Crystals of three elements: density and volume per atom

We ran PET-OMat-S calculations in UPET 0.3.1 for 15 crystals of three elements. The table shows the resulting density and volume per atom. Mean atomic masses were not calculated. They were taken from the formulas.

\begin{tabular}{lrrrr}
\hline
crystal & structure & density (g/cm³) & volume per atom (Å³) & mean atomic mass (u) \\
\hline
TaV7N8 & Fmm2 & 7.5 & 8.9 & 40.60 \\
Mg2CdN2 & P-3m1 & 4.8 & 13.0 & 37.81 \\
ZrSiC2 & P3m1 & 4.4 & 13.5 & 35.83 \\
NbMnSi2 & P2\_1 & 6.0 & 14.2 & 51.00 \\
Nb2CoNi & Pmmm & 8.8 & 14.3 & 75.86 \\
Ca3Nb2O8 & C2/m & 3.6 & 15.3 & 33.39 \\
Zn2AuPd & Heusler & 11.8 & 15.3 & 108.54 \\
MgCd3O4 & Amm2 & 5.4 & 16.5 & 53.19 \\
HfTiSi2 & R-3m & 6.6 & 17.8 & 70.63 \\
Ta2Nb3As5 & C2/m & 8.9 & 19.0 & 101.52 \\
MgNiBi & half-Heusler & 7.9 & 20.4 & 97.33 \\
LiDySe2 & R-3m & 5.8 & 23.3 & 81.85 \\
MgCdTe2 & P-3m1 & 5.8 & 28.0 & 97.98 \\
Mg4GeBr4 & P-43m & 3.0 & 30.4 & 54.39 \\
HgPb3Te4 & Pm-3m & 8.1 & 34.0 & 166.57 \\
\hline
\end{tabular}

HgPb3Te4 has the largest volume per atom here (34.0 Å³). TaV7N8 has the smallest (8.9 Å³). A higher mean atomic mass mostly goes with a larger volume per atom here. The tendency does not hold for Zn2AuPd compared with Mg4GeBr4. Zn2AuPd has the higher mean atomic mass, 108.54 u against 54.39 u. Its volume per atom of 15.3 Å³ is still smaller than the 30.4 Å³ of Mg4GeBr4.